Listed are 8 crystals of space group Pm with their formation energy, volume per atom and density, each calculated with PBEsol in VASP.

| crystal | formation energy (eV/atom) | volume per atom (Å³) | density (g/cm³) |
|---|---|---|---|
| Si4Ge11Sn | 0.04 | 22.65 | 4.7 |
| FeNi3B4 | -0.36 | 7.78 | 7.3 |
| TiNb5CrWC4 | -0.47 | 12.88 | 8.6 |
| ZrNi2PdSi4 | -0.55 | 14.01 | 6.3 |
| NiPdPt2Si4 | -0.68 | 14.05 | 9.9 |
| V2WCN2 | -0.69 | 9.82 | 9.2 |
| Co2PdPtSi4 | -0.69 | 12.98 | 8.5 |
| HfMoN | -0.98 | 13.27 | 12.0 |

No crystal in the table exceeds the density of HfMoN (12.0 g/cm³), and none falls below that of Si4Ge11Sn (4.7 g/cm³). The density and the formation energy tend to move in opposite directions across the table. The tendency does not hold for NiPdPt2Si4 and Co2PdPtSi4: the density of NiPdPt2Si4 is higher (9.9 g/cm³ against 8.5 g/cm³), but its formation energy, -0.68 eV/atom, is higher than that of Co2PdPtSi4, -0.69 eV/atom. Among the crystals, 4 contain silicon. Their mean density is 7.3 g/cm³, that of the others 9.3 g/cm³.